### Calculated longitudinal speed of sound, maximum zone-centre phonon frequency without LO shift and estimated Vickers hardness for crystals of space group Imm2

The table lists longitudinal speed of sound, maximum zone-centre phonon frequency without LO shift and estimated Vickers hardness for 11 crystals of space group Imm2, all calculated with PET-OMat-S in UPET 0.3.1.

| crystal | longitudinal speed of sound (km/s) | max. phonon at Γ, no LO shift (cm⁻¹) | estimated Vickers hardness (GPa) |
|---|---|---|---|
| GeSn5C4 | 5.22 | 586 | 9.24 |
| AlIn2As2N | 4.12 | 408 | 2.02 |
| SiGe9 | 4.94 | 371 | 6.72 |
| Ge2Sn5C3 | 4.64 | 561 | 6.46 |
| Al3SbAs2 | 5.32 | 343 | 5.36 |
| Ga3As2P | 5.00 | 339 | 6.20 |
| Ga5P4N | 6.03 | 544 | 8.29 |
| GaIn2Sb2P | 3.85 | 287 | 3.65 |
| In3As2P | 4.15 | 292 | 4.18 |
| In3SbAsP | 3.85 | 269 | 3.43 |
| Al3AsPN | 7.24 | 503 | 8.20 |

Range of maximum zone-centre phonon frequency without LO shift: from 269 cm⁻¹ for In3SbAsP up to 586 cm⁻¹ for GeSn5C4. There is a general tendency for a higher estimated Vickers hardness to come with a higher maximum zone-centre phonon frequency without LO shift.

An exception is Ga3As2P against AlIn2As2N. Its estimated Vickers hardness is higher (6.20 GPa against 2.02 GPa), yet its maximum zone-centre phonon frequency without LO shift is lower (339 cm⁻¹ against 408 cm⁻¹). Among the 3 crystals that contain antimony, the mean maximum zone-centre phonon frequency without LO shift comes to 300 cm⁻¹, while the others have a mean of 450 cm⁻¹.